For each of 8 films with (110) faces, the surface energy and mean nearest-neighbour distance were calculated with PET-OMat-S, using UPET 0.3.1, and are entered in the table.

| crystal | crystal structure | film | surface energy (J/m²) | mean nearest-neighbour distance (Å) |
|---|---|---|---|---|
| NiRuGe2(110) | P4/mmm | 8.5 Å | 0.675 | 2.53 |
| MoSiGe(110) | I4mm | 4.6 Å | 1.663 | 2.54 |
| TaAs(110) | I4_1md | 7.3 Å | 1.872 | 2.57 |
| TiO2(110) | rutile | 13.0 Å | 0.340 | 1.88 |
| AlRu2Mo(110) | Heusler | 4.3 Å | 2.161 | 2.52 |
| MnAlFe2(110) | Heusler | 7.9 Å | 2.362 | 2.44 |
| Ni(110) | fcc | 12.2 Å | 2.450 | 2.43 |
| Sc4InN5(110) | I4/mmm | 4.5 Å | 0.990 | 2.16 |

The highest surface energy in the table is that of Ni(110) (2.450 J/m²), the lowest that of TiO2(110) (0.340 J/m²). Between the mean nearest-neighbour distance and the surface energy there is no clear connection in this set. NiRuGe2(110) and AlRu2Mo(110) have nearly the same mean nearest-neighbour distance (2.53 Å and 2.52 Å) but clearly different surface energies (0.675 J/m² and 2.161 J/m²).